Sheets that contain selenium: density of states near the Fermi level, work function, band gap and layer spacing

The table below covers 7 sheets that contain selenium. The density of states near the Fermi level, work function, band gap and layer spacing in it were calculated with r2SCAN+D3(BJ), using VASP 6.6.1.

```
crystal      form  DOS within 0.2 eV of the Fermi level (states/eV per atom)  work function (eV)  band gap (eV)  layer spacing (Å)
CuSe     3 layers                                                       0.71               5.784           0.00              5.401
TiSe2    4 layers                                                       0.22               5.461           0.00              6.059
VSe2     2 layers                                                       0.78               5.179           0.00              6.186
HfSnSe4  3 layers                                                       0.19               6.152           0.00              6.253
NbSe2    3 layers                                                       0.89               5.760           0.00              6.322
HfWSe4   2 layers                                                       0.46               5.787           0.00              6.463
Bi3Se4   2 layers                                                       0.35               4.620           0.00             12.712
```

Work function and layer spacing don't seem to be connected in any clear way for these crystals. For layer spacing, the two ends are Bi3Se4 at 12.712 Å and CuSe at 5.401 Å.